Computed transverse speed of sound, entropy at 298 K and volume per atom for crystals of space group I4_1/amd that contain silicon

For 8 crystals of space group I4_1/amd that contain silicon, the transverse speed of sound, entropy at 298 K and volume per atom were computed with PET-OMAD-S using UPET 0.3.1, and the results are given in the table.

```
crystal,transverse speed of sound (km/s),entropy at 298 K (J/(K·mol of atoms)),volume per atom (Å³)
ZrSiO4,4.62,14.5,10.9
SnSiO4,4.07,15.6,10.7
HfSiO4,3.92,15.4,10.7
Si,3.86,25.8,15.0
CaSi2,3.86,27.0,20.0
SrSi2,3.24,30.3,22.0
SiGe2,3.12,28.4,21.7
SiSn2,1.95,43.0,22.9
```

Separating the 3 crystals that contain oxygen from the rest gives mean volume per atom values of 10.8 Å³ and 20.3 Å³ respectively. Across the table, the volume per atom is usually larger where the entropy at 298 K is higher. Against this tendency, the volume per atom of SnSiO4 is smaller than that of ZrSiO4, 10.7 Å³ as opposed to 10.9 Å³, even though SnSiO4 has the higher entropy at 298 K of the two (15.6 J/(K·mol of atoms) as opposed to 14.5 J/(K·mol of atoms)).